### Calculation record: surface energy, mean nearest-neighbour distance and band gap of films with (10-10) faces that contain phosphorus

For 6 films with (10-10) faces that contain phosphorus, the surface energy, mean nearest-neighbour distance and band gap were calculated with PBEsol, using Quantum ESPRESSO, and are listed below.

```
crystal,crystal structure,film,surface energy (J/m²),mean nearest-neighbour distance (Å),band gap (eV)
NbMnP2(10-10),P-3m1,11.3 Å,1.769,2.34,0.0
CaAgP(10-10),P-62m,6.0 Å,1.156,2.65,0.0
CaLiP(10-10),P-62m,12.0 Å,1.079,2.67,1.0
AlP(10-10),wurtzite,16.7 Å,0.883,2.34,1.7
Al6SbAs3P2(10-10),P31m,18.1 Å,0.787,2.41,1.4
Ga3As2P(10-10),P6_3mc,3.4 Å,0.532,2.35,1.8
```

Crystals with a higher surface energy tend to have a smaller band gap. The tendency does not hold for AlP(10-10) compared with Al6SbAs3P2(10-10). Although the surface energy of AlP(10-10) is higher, at 0.883 J/m² against 0.787 J/m², its band gap of 1.7 eV is larger than the 1.4 eV of Al6SbAs3P2(10-10).